## Crystals that contain platinum: formation energy, elastic constant C12, density and longitudinal speed of sound

Here you find 12 crystals that contain platinum with their formation energy, elastic constant C12, density and longitudinal speed of sound, all calculated with MACE-MPA-0 using MACE 0.3.16.

| crystal | formation energy (eV/atom) | C12 (GPa) | density (g/cm³) | longitudinal speed of sound (km/s) |
|---|---|---|---|---|
| Co2PtRh (P3m1) | 0.0405 | 170 | 12.98 | 5.13 |
| CoNiPt (P3m1) | 0.0036 | 163 | 13.36 | 5.11 |
| PdPt3 (R-3m) | −0.0187 | 190 | 18.41 | 4.05 |
| FeCo3Pt4 (P-4m2) | −0.0964 | 208 | 15.36 | 4.86 |
| Fe2Pd3Pt2 (I4/mmm) | −0.1006 | 91 | 13.30 | 4.32 |
| In4Ni3Pt (R3) | −0.1476 | 85 | 10.30 | 3.69 |
| Co21Pt2B6 (Fm-3m) | −0.1581 | 188 | 9.61 | 6.18 |
| TaPt4Ge (P-6m2) | −0.4053 | 255 | 17.70 | 3.65 |
| Al2Pt9Ge (P4/mmm) | −0.5622 | 192 | 17.12 | 4.34 |
| Al4NiPt (I422) | −0.6169 | 141 | 6.58 | 5.59 |
| ZrPtGe2 (P4/nmm) | −0.6510 | 124 | 10.15 | 4.82 |
| PtP2 (Pa-3) | −0.6978 | 77 | 8.92 | 6.03 |

- A higher longitudinal speed of sound tends to come with a lower density here, although the pattern is not strict.
- Compare FeCo3Pt4 with In4Ni3Pt: with longitudinal speed of sound values of 4.86 km/s and 3.69 km/s, the longitudinal speed of sound of FeCo3Pt4 is higher. Its density, however, is higher, at 15.36 g/cm³ against 10.30 g/cm³.
- Among the 4 crystals that contain cobalt, the longitudinal speed of sound averages 5.32 km/s. The remaining crystals average 4.56 km/s.